Lattice parameter c, mean nearest-neighbour distance, density of states near the Fermi level and density for a set of crystals of space group R-3m that contain palladium

For 8 crystals of space group R-3m that contain palladium, we calculated the lattice parameter c, mean nearest-neighbour distance, density of states near the Fermi level and density with AM05 as implemented in VASP 6.6.1.

```
crystal    c (Å)  mean nearest-neighbour distance (Å)  DOS within 0.2 eV of the Fermi level (states/eV per atom)  density (g/cm³)
PdRuO2     19.40                               2.0128                                                       0.72            8.949
PdRhO2     17.95                               1.9888                                                       0.17            8.493
PdIrO2     17.64                               2.0045                                                       0.29           11.062
CoPdO2     17.61                               1.9078                                                       0.17            8.148
Pd3Pb2Se2  14.59                               2.5954                                                       0.43           10.140
AuPd       13.67                               2.7995                                                       0.70           16.079
CoPd       12.68                               2.6029                                                       1.10           10.832
AlPd       12.12                               2.6141                                                       0.27            7.671
```

A larger lattice parameter c generally goes with a smaller mean nearest-neighbour distance, although not in every case. The tendency does not hold for PdRuO2 and CoPdO2. Although PdRuO2 has a larger lattice parameter c, 19.40 Å compared with 17.61 Å, its mean nearest-neighbour distance of 2.0128 Å is larger than the 1.9078 Å of CoPdO2.